Crystals of space group R-3m: calculated band gap and c/a ratio

The table lists the band gap and c/a ratio of 6 crystals of space group R-3m, calculated with PBE in the unnamed code. Measured band gaps are usually larger than those obtained with PBE.

| crystal | band gap (eV) | c/a |
|---|---|---|
| LuCuSe2 | 1.04 | 4.607 |
| LuAgTe2 | 0.65 | 4.859 |
| YOF | 4.99 | 5.003 |
| TlBiS2 | 0.50 | 5.372 |
| CoPdO2 | 0.00 | 6.231 |
| CoPtO2 | 0.00 | 6.272 |

For the majority of entries, a larger band gap is accompanied by a smaller c/a ratio. Comparing YOF with LuCuSe2 gives a counterexample. The band gap of YOF (4.99 eV) exceeds that of LuCuSe2 (1.04 eV), while the c/a ratio of YOF (5.003) is larger than that of LuCuSe2 (4.607). With 6.272, CoPtO2 shows the largest c/a ratio of the crystals listed, whereas LuCuSe2 shows the smallest c/a ratio, 4.607.